## Computed values for crystals of space group I4/mmm: effective hole mass, volume per atom and maximum zone-centre phonon frequency without LO shift

Calculated effective hole mass, volume per atom and maximum zone-centre phonon frequency without LO shift are given for 6 crystals of space group I4/mmm. The calculations were done with PBEsol in VASP.

```json
[
  {"crystal": "CsAuI3", "hole mass (mₑ)": 0.15, "volume per atom (Å³)": 39.56, "max. phonon at Γ, no LO shift (cm⁻¹)": 190.22},
  {"crystal": "CsAgO", "hole mass (mₑ)": 2.25, "volume per atom (Å³)": 26.29, "max. phonon at Γ, no LO shift (cm⁻¹)": 502.84},
  {"crystal": "Rb2HgO2", "hole mass (mₑ)": 2.12, "volume per atom (Å³)": 24.09, "max. phonon at Γ, no LO shift (cm⁻¹)": 613.59},
  {"crystal": "Ag3Cl2F", "hole mass (mₑ)": 0.71, "volume per atom (Å³)": 18.36, "max. phonon at Γ, no LO shift (cm⁻¹)": 282.67},
  {"crystal": "Sc2SO2", "hole mass (mₑ)": 0.61, "volume per atom (Å³)": 13.75, "max. phonon at Γ, no LO shift (cm⁻¹)": 625.62},
  {"crystal": "Ta2PbBi2O9", "hole mass (mₑ)": 0.84, "volume per atom (Å³)": 13.44, "max. phonon at Γ, no LO shift (cm⁻¹)": 768.95}
]
```

The volume per atom ranges from 13.44 Å³ for Ta2PbBi2O9 to 39.56 Å³ for CsAuI3. Crystals with a larger volume per atom mostly have a lower maximum zone-centre phonon frequency without LO shift. This is a tendency, not a strict rule. One exception is CsAgO compared with Ag3Cl2F: CsAgO has the larger volume per atom of the two (26.29 Å³ against 18.36 Å³), yet its maximum zone-centre phonon frequency without LO shift is higher (502.84 cm⁻¹ against 282.67 cm⁻¹).